PBE calculations in FLEUR give the Fermi velocity and density of states near the Fermi level shown below for 16 crystals that contain platinum. These calculations use structures relaxed with PBEsol. Mean atomic masses come directly from the formulas, not from the calculations.

| crystal | mean Fermi velocity (×10⁵ m/s) | DOS within 0.2 eV of the Fermi level (states/eV per atom) | mean atomic mass (u) |
|---|---|---|---|
| Al2CuPt (P4/mmm) | 10.204 | 0.249 | 78.15 |
| ZnAlPt (half-Heusler) | 9.770 | 0.393 | 95.81 |
| InTlPt (half-Heusler) | 9.087 | 0.451 | 171.43 |
| Al3Pt (R-3m) | 6.228 | 0.323 | 69.01 |
| PtRu3 (Cu3Au type) | 6.143 | 0.990 | 124.57 |
| InAgPt2 (P4/mmm) | 5.992 | 0.251 | 153.21 |
| Al2PtRh (P4/mmm) | 5.921 | 0.399 | 87.99 |
| InPt3 (Cu3Au type) | 3.954 | 0.749 | 175.01 |
| BeNiPt2 (P4/mmm) | 3.573 | 0.871 | 114.47 |
| TiPt (Pmma) | 3.438 | 0.976 | 121.47 |
| Fe2CoPt (I4/mmm) | 3.246 | 1.011 | 91.43 |
| TiNiPt (Imm2) | 3.189 | 0.683 | 100.55 |
| Fe3Pt (Cu3Au type) | 3.178 | 1.128 | 90.65 |
| NiCuPt (P3m1) | 3.172 | 1.166 | 105.77 |
| Mn2PdPt (F-43m) | 3.031 | 1.084 | 102.84 |
| CuPtIr (half-Heusler) | 2.400 | 1.819 | 150.28 |

The highest Fermi velocity belongs to Al2CuPt (10.204 ×10⁵ m/s), the lowest to CuPtIr (2.400 ×10⁵ m/s). Crystals whose Fermi velocity is higher tend to have a lower density of states near the Fermi level.

An exception: PtRu3 has the higher Fermi velocity (6.143 ×10⁵ m/s against 3.189 ×10⁵ m/s for TiNiPt) but a higher density of states near the Fermi level (0.990 states/eV per atom against 0.683 states/eV per atom). For the 4 entries that contain aluminium, the mean Fermi velocity comes to 8.031 ×10⁵ m/s, compared with 4.200 ×10⁵ m/s for the rest.